Films with (110) faces: electron affinity, minimum direct gap and ionisation energy

This table holds 12 films with (110) faces. Each row gives the electron affinity, minimum direct gap and ionisation energy, calculated with AM05 in SIESTA.

```
crystal       crystal structure                     film  electron affinity (eV)  minimum direct gap (eV)  ionisation energy (eV)
Ba2PtH6(110)               Cmce                    5.4 Å                     1.2                    2.248                     3.5
RbNaHI(110)                P4mm                    9.2 Å                     0.8                    3.591                     4.1
Sn(110)                 diamond         11.8 Å, H-capped                     4.1                    0.259                     4.4
ZnSnSb2(110)              I-42d                    4.4 Å                     4.1                    0.826                     4.7
GaAs(110)           zinc blende                   22.0 Å                     4.0                    0.801                     4.8
CsRbI2(110)                   –  11 Å, Rb at the surface                     1.2                    3.689                     4.9
CsKI2(110)                    –   11 Å, K at the surface                     1.4                    3.610                     5.0
InN(110)            zinc blende                    5.4 Å                     4.4                    0.907                     5.1
ZrNF(110)          half-Heusler                    7.3 Å                     1.9                    3.349                     5.1
CsTlI2(110)                   –  11 Å, Tl at the surface                     2.8                    2.816                     5.6
HfO2(110)              I4_1/amd                    7.1 Å                     2.2                    3.528                     5.8
Li2ClF(110)              P4/mmm                    7.1 Å                     0.5                    6.692                     7.1
```

The table shows a trend. The minimum direct gap is usually smaller in crystals whose electron affinity is larger. An exception is HfO2(110) against Ba2PtH6(110): HfO2(110) has the larger electron affinity of the two (2.2 eV against 1.2 eV), yet its minimum direct gap of 3.528 eV is larger than that of Ba2PtH6(110) (2.248 eV). The electron affinity of InN(110) is 4.4 eV. This is the largest value here. The smallest value belongs to Li2ClF(110), at 0.5 eV.